Calculated band gap and ionisation energy of sheets that contain tellurium

The band gap and ionisation energy given here for 16 sheets that contain tellurium come from LDA calculations in GPAW. The crystal structures were relaxed beforehand with r2SCAN+D3(BJ).

```
crystal                         form  band gap (eV)  ionisation energy (eV)
Bi2Sb4Te9                   2 layers           0.49                    4.95
Al2GaTe3                single layer           1.69                    4.97
GaTe                        3 layers           0.61                    5.00
BiSb5Te9                single layer           0.70                    5.05
MoTeSe                      3 layers           0.95                    5.12
Ga5InTe6                    2 layers           0.90                    5.16
CrGeTe3                     2 layers           0.30                    5.19
AlTe                        2 layers           1.67                    5.19
Hf2TeSeS2               single layer           0.00                    5.20
BiSbTe2Se               single layer           0.72                    5.21
CrSiTe3                     2 layers           0.53                    5.24
Sb2TeSe2     turned 180°, Se over Te           0.50                    5.24
Bi3SbTe3Se3             single layer           0.78                    5.49
Ga4TeSe3                    2 layers           1.17                    5.64
Bi2TeSe2     turned 180°, Se over Se           0.82                    5.93
TeSeO6                      2 layers           2.41                    9.25
```

Across these crystals, band gap and ionisation energy vary without a clear connection. The highest ionisation energy belongs to TeSeO6 (9.25 eV), the lowest ionisation energy to Bi2Sb4Te9 (4.95 eV).